# Table of surface energy and minimum direct gap for films with (11-20) faces that contain nitrogen

The data set covers 8 films with (11-20) faces that contain nitrogen. For each of them the surface energy and minimum direct gap were calculated in Quantum ESPRESSO with PBEsol, and the results are listed in the table.

```
crystal           crystal structure    film  surface energy (J/m²)  minimum direct gap (eV)
GaInN2(11-20)                  P3m1   8.4 Å                  1.387                      0.8
Al2PN(11-20)                    R3m   8.6 Å                  0.537                      0.9
B4PN3(11-20)                   P3m1   5.4 Å                 −0.160                      1.0
ZnSiN2(11-20)                  P3m1   9.1 Å                  1.139                      1.1
Ga3AlN4(11-20)                 P3m1   4.7 Å                  2.083                      1.5
Sc2AlGaN4(11-20)               P3m1   8.3 Å                  1.556                      2.1
GaAl3N4(11-20)                 P3m1   7.8 Å                  2.267                      2.4
BN(11-20)                  wurtzite  10.2 Å                  2.550                      4.2
```

Of all entries, BN(11-20) has the highest surface energy, at 2.550 J/m², while B4PN3(11-20) has the lowest surface energy, at −0.160 J/m². A higher surface energy mostly goes together with a larger minimum direct gap in this set, with some exceptions. One departure from this trend is GaInN2(11-20): its surface energy of 1.387 J/m² is higher than that of B4PN3(11-20) (−0.160 J/m²), yet its minimum direct gap, 0.8 eV, is smaller than the 1.0 eV of B4PN3(11-20). Taken together, the 4 crystals in the table that contain gallium reach a mean surface energy of 1.823 J/m², while the others average 1.016 J/m².